**Results for crystals of three elements: net spin moment per atom and degree of spin polarisation near the Fermi level**

This table holds calculated net spin moment per atom and degree of spin polarisation near the Fermi level for 8 crystals of three elements. The calculations used r2SCAN and were run in the unnamed plane-wave code. Before these calculations, I relaxed the crystal structures with PBE+D3(BJ). The mean atomic mass column is derived from the formulas, not from the calculations.

```
crystal	mean atomic mass (u)	net moment per atom (μB)	degree of spin polarisation (%)
HfVS4 (C2/m)	60	0.2	88.88
LaTbTe6 (Amm2)	133	0.7	12.06
VSnTe4 (P3m1)	113	0.3	53.97
ScVCl6 (P-31m)	39	0.2	100.00
ScVF6 (P-31m)	26	0.2	100.00
Cr2MoS6 (C2/m)	44	0.4	17.36
ScVI6 (P-31m)	107	0.2	98.08
ScVBr6 (P-31m)	72	0.2	100.00
```

I split the table into the 4 crystals that contain scandium and the others. The mean degree of spin polarisation near the Fermi level is 99.52 % in the first group and 43.07 % in the second. The net spin moment per atom and the degree of spin polarisation near the Fermi level tend to move in opposite directions in this set.